# Crystals of three elements: computed volume per atom and maximum atomic spin moment

The volume per atom and maximum atomic spin moment of 15 crystals of three elements, calculated at the PBE level with VASP 6.6.1, are listed in the table.

| crystal | structure | volume per atom (Å³) | max. spin moment of an atom (μB) |
|---|---|---|---|
| FeCoB | Pbcm | 8.9 | 2.0 |
| Al4Ni12C | P4/mmm | 11.1 | 0.1 |
| MgFe6P4 | P-6m2 | 11.4 | 0.0 |
| Fe3Mo3C | Fd-3m | 12.0 | 1.0 |
| MnZnF4 | I4_1/a | 12.2 | 4.6 |
| HfFe4Si2 | P4_2/mnm | 12.5 | 0.9 |
| Al5FeNi | Amm2 | 14.0 | 0.0 |
| LuCr4Al8 | I4/mmm | 15.3 | 0.8 |
| LaMnCu5 | Pnma | 15.8 | 3.8 |
| Cr2CoPb | Heusler | 15.9 | 2.9 |
| Zr4Ni2P5 | P-3m1 | 16.7 | 0.0 |
| KFe6Au4 | Fddd | 17.9 | 2.8 |
| Ca4Mn5Ge6 | Cmc2_1 | 20.9 | 3.5 |
| La5Mn3In2 | I2_13 | 27.7 | 3.0 |
| Cs2NiSb2 | Cmcm | 38.7 | 0.0 |

Within this table, the volume per atom shows no systematic dependence on the maximum atomic spin moment. A mean maximum atomic spin moment of 3.7 μB is found for the 4 crystals that contain manganese, and of 1.0 μB for the others.